The maximum gap near the Fermi level and defect formation energy of point defects in crystals that contain titanium

The table below holds 13 point defects in crystals that contain titanium. Its columns give the maximum gap near the Fermi level and defect formation energy. The values come from calculations with PBE in Quantum ESPRESSO 7.5.

| crystal | crystal structure | defect | max. gap near the Fermi level (eV) | defect formation energy (eV) |
|---|---|---|---|---|
| Sr2HfTiO6 | I4/m | Hf-on-Ti antisite, cell of 40 atoms | 2.841 | -0.961 |
| LiTi2SbS6 | R3 | S interstitial, cell of 31 atoms | 0.298 | 0.955 |
| Mg2TiGeO6 | R3 | Mg-on-Ge antisite, cell of 40 atoms | 3.176 | 1.986 |
| TiSnPb2O6 | Pmm2 | O vacancy (site 4 of 5), cell of 29 atoms | 1.603 | 2.891 |
| TiSiO4 | I-4m2 | Ti interstitial, −1.5% biaxial strain in the (001) plane, cell of 25 atoms | 3.114 | 3.004 |
| TiGaCl6 | – | Ti vacancy, sheet, cell of 31 atoms | 1.970 | 3.365 |
| Zr2HfTiO8 | P-42m | O vacancy (4-fold site), cell of 23 atoms | 2.388 | 5.514 |
| Ti3VO8 | Pm | O vacancy (site 6 of 8), cell of 23 atoms | 2.252 | 5.792 |
| TiO2 | Pbcn | Ti vacancy, cell of 23 atoms | 2.055 | 5.807 |
| NaSr2LaTi4O12 | P-42m | Ti vacancy, cell of 39 atoms | 1.934 | 14.479 |
| ZrHf2TiO8 | I-42m | Hf vacancy, cell of 23 atoms | 2.726 | 14.721 |
| HfTi3O8 | P2 | Ti vacancy (site 2 of 3), cell of 23 atoms | 2.217 | 15.004 |
| Li4TiO4 | Cmcm | Ti vacancy, cell of 35 atoms | 3.420 | 15.221 |

The defect formation energy and the maximum gap near the Fermi level show no clear relation in this table. The maximum gap near the Fermi level is largest for the Ti vacancy in Li4TiO4 (3.420 eV). It is smallest for the S interstitial in LiTi2SbS6 (0.298 eV). Each defect is neutral. The reference for its energy is exchange of atoms with the pure elements.